**Calculated minimum optical phonon frequency, maximum zone-centre phonon frequency without LO shift and Fermi velocity of crystals of three elements**

We calculate the minimum optical phonon frequency, maximum zone-centre phonon frequency without LO shift and Fermi velocity of 9 crystals of three elements with PBEsol in VASP, and the following table reports the results.

```
crystal	min. optical phonon at Γ (cm⁻¹)	max. phonon at Γ, no LO shift (cm⁻¹)	mean Fermi velocity (×10⁵ m/s)
TaNbRu2 (Heusler)	95.92	150	3.01
YZrHf2 (P-6m2)	51.10	156	2.67
MnNi2Hg (Heusler)	167.61	227	4.25
ZnNiGe2 (P-3m1)	102.86	271	8.04
TaNbGe (P3m1)	133.28	278	4.26
Cu2SeS (R3m)	57.42	316	4.82
Li2AlPd (F-43m)	204.86	438	8.54
MoSiC (I4mm)	122.82	466	4.75
ZnAgH2 (P4/mmm)	-643.68	1738	10.40
```

A higher maximum zone-centre phonon frequency without LO shift tends to go with a higher Fermi velocity in this table. Compare MoSiC with ZnNiGe2. The maximum zone-centre phonon frequency without LO shift of MoSiC is higher (466 cm⁻¹ against 271 cm⁻¹), while its Fermi velocity is lower (4.75 ×10⁵ m/s against 8.04 ×10⁵ m/s).

In the table, a negative frequency denotes an imaginary one, and an imaginary frequency indicates that the structure is not stable in this form.